### Effective hole mass and effective electron mass in a set of crystals that contain sulfur

For 12 crystals that contain sulfur, the effective hole mass and effective electron mass were obtained from optB88-vdW calculations carried out with SIESTA 5.4.2, and the results are collected in the following table. Before the calculations, the structures were relaxed with PBE+D3(BJ). Mean atomic masses are fixed by the chemical formula and therefore require no calculation.

```
crystal    structure  hole mass (mₑ)  mean atomic mass (u)  electron mass (mₑ)
In3Se2S           Cm            0.15                  89.1                0.09
Ga4TeSeS2       P3m1            0.26                  68.7                0.14
Ga2SeS         P-6m2            0.28                  62.6                0.15
As2SeSI2      Pmn2_1            0.65                  85.8                0.22
SbAsSeSI2         Pm            1.02                  93.6                0.27
BiSbTe2S         R3m            0.15                 123.6                0.33
Sn5Se3S7        P3m1            0.58                  70.3                0.35
AlGaSeS         P3m1            0.40                  51.9                0.56
HfS3          P2_1/m            0.66                  68.7                0.64
MoSeS          P-6m2            0.78                  69.0                0.66
Cu2WSe2S2       Cmm2            0.75                  76.1                1.01
CuH4C5SN3       P2_1            1.26                  14.4                6.12
```

- Of all the entries, CuH4C5SN3 shows the largest effective electron mass (6.12 mₑ) and In3Se2S the smallest (0.09 mₑ).
- As a rule, those crystals whose effective electron mass is larger also have an effective hole mass that is larger.
- Not every pair follows the trend. AlGaSeS, whose effective electron mass is larger than that of SbAsSeSI2 (0.56 mₑ versus 0.27 mₑ), has an effective hole mass of 0.40 mₑ, which is smaller than the 1.02 mₑ found for SbAsSeSI2.
- Those 9 crystals in the table that contain selenium average 0.38 mₑ in effective electron mass, while the others average 2.36 mₑ.